For 8 crystals of space group P6/mmm, I calculated the formation energy, bulk modulus, Young's modulus and Poisson's ratio with r2SCAN as implemented in VASP 6.6.1. The results are collected in the following table.

```
crystal	formation energy (eV/atom)	bulk modulus (GPa)	Young's modulus (GPa)	Poisson's ratio
LaAg2	-0.303	59	45.16	0.372
WSe3	0.154	63	84.32	0.278
ThAg2	-0.169	90	97.64	0.320
RhPb	-0.143	125	145.31	0.306
CoSn	0.033	145	205.58	0.263
TaSi2	0.087	174	139.89	0.366
AlB2	-0.050	193	320.45	0.227
VB2	-0.770	297	593.57	0.167
```

For these crystals, knowing the formation energy says little about the Young's modulus.